Table of gap between filled and empty levels and maximum atomic spin moment for point defects in crystals that contain manganese

Listed below are 8 point defects in crystals that contain manganese together with their gap between filled and empty levels and maximum atomic spin moment. All values were calculated with LDA using VASP.

```
crystal	crystal structure	defect	gap between filled and empty levels (eV)	max. spin moment of an atom (μB)
Sr2TiMnO6	Fm-3m	F-doped, cell of 40 atoms	0.00	2.4
Li2MnO3	C2/m	Pt-doped, cell of 36 atoms	0.02	2.9
Mg3MnTe4	P-4m2	H interstitial, cell of 33 atoms	0.90	3.9
MnCr2O4	I4_1md	Pd-doped, cell of 28 atoms	0.06	4.0
HfTiMn2O6	R3	Zr-doped, cell of 40 atoms	0.62	4.0
Mn2MoSnO7	Cm	O vacancy (site 1 of 5), cell of 32 atoms	0.00	4.0
KLiMnO2	C2/m	Li vacancy, cell of 29 atoms	0.00	4.0
HfMnO3	R3c	Cu interstitial, cell of 41 atoms	0.36	4.2
```

In this table, maximum atomic spin moment and gap between filled and empty levels do not appear to be related in any clear way.